# Data brief on crystals of space group P-43m: Poisson's ratio and Debye temperature

For 10 crystals of space group P-43m, I give the Poisson's ratio and Debye temperature below. These are calculated values, obtained with r2SCAN as implemented in the unnamed plane-wave code.

```
crystal   Poisson's ratio  elastic Debye temperature (K)
Ga4PN3             0.2565                         562.54
ZnHg3Se4           0.3623                         164.20
ScAl3N4            0.2978                         764.85
In4Sb3P            0.2873                         216.41
Hg4TeS3            0.3906                         141.75
In4PN3             0.3254                         343.26
Ge5C3              0.1876                         585.66
Al4PN3             0.2524                         807.84
B4PN3              0.1403                        1537.21
ZnBe3Se4           0.2425                         400.38
```

On the whole, a higher Poisson's ratio mostly comes with a lower Debye temperature here. Compare ScAl3N4 with ZnBe3Se4: ScAl3N4 has the higher Poisson's ratio (0.2978 versus 0.2425), but a Debye temperature (764.85 K) that is higher than that of ZnBe3Se4 (400.38 K). The tendency also fails for Al4PN3 and Ge5C3. I get 0.2524 and 0.1876 for the Poisson's ratio, so Al4PN3 has the higher Poisson's ratio, but I get 807.84 K and 585.66 K for the Debye temperature, so its Debye temperature is higher. B4PN3 has the highest Debye temperature here (1537.21 K), while Hg4TeS3 has the lowest (141.75 K). The 5 crystals that contain nitrogen have a mean Debye temperature of 803.14 K. The others average 301.68 K.